**The density and volume per atom of crystals of two elements**

Using SevenNet-0 in SevenNet, we calculated the density and volume per atom of 9 crystals of two elements, and the results are collected in the table below. The mean atomic mass is given by the formula of each crystal, not by the calculations.

| crystal | density (g/cm³) | mean atomic mass (u) | volume per atom (Å³) |
|---|---|---|---|
| Al2O3 (Cmcm) | 4.03 | 20 | 8.4 |
| CrCo5 (Amm2) | 9.05 | 58 | 10.6 |
| ZrO (P-62m) | 7.00 | 54 | 12.7 |
| Y2O3 (Pnma) | 5.71 | 45 | 13.1 |
| ReO3 (ReO3 type) | 7.13 | 59 | 13.6 |
| TaC (zinc blende) | 11.35 | 96 | 14.1 |
| Ti2W3 (I4/mmm) | 13.40 | 129 | 16.0 |
| CdTe (rock salt) | 6.88 | 120 | 29.0 |
| Cs2Se (Fdd2) | 3.81 | 115 | 50.1 |

Cs2Se has the largest volume per atom in the table, 50.1 Å³, and Al2O3 the smallest volume per atom, 8.4 Å³. A larger volume per atom tends to go with a higher mean atomic mass in this table. One pair that breaks the pattern is Y2O3 and CrCo5. Although Y2O3 has a larger volume per atom (13.1 Å³, compared with 10.6 Å³ for CrCo5), its mean atomic mass is lower (45 u, compared with 58 u).